The table lists the formation energy and volume per atom of 9 crystals that contain cadmium, calculated with RPBE in GPAW.

| crystal | formation energy (eV/atom) | volume per atom (Å³) |
|---|---|---|
| CdTe (wurtzite) | -0.51 | 37.6 |
| Cd2TeSe (P3m1) | -0.55 | 34.1 |
| Cd2TeSe (R3m) | -0.56 | 34.1 |
| SrCdPCl (Pmm2) | -0.96 | 29.0 |
| Cd2TeO (P3m1) | -0.48 | 26.3 |
| CaCdPCl (Pmm2) | -0.96 | 25.6 |
| CdZnS2 (P-4m2) | -0.70 | 23.8 |
| CdF2 (fluorite) | -2.07 | 14.2 |
| CdSiO3 (R-3c) | -1.58 | 9.8 |

The volume per atom is mostly larger where the formation energy is higher, though not in every case. The tendency does not hold for Cd2TeO and Cd2TeSe (R3m). Although Cd2TeO has the higher formation energy, -0.48 eV/atom compared with -0.56 eV/atom, its volume per atom of 26.3 Å³ is smaller than the 34.1 Å³ of Cd2TeSe (R3m). At 37.6 Å³, the volume per atom of CdTe is the largest in the set. That of CdSiO3, 9.8 Å³, is the smallest.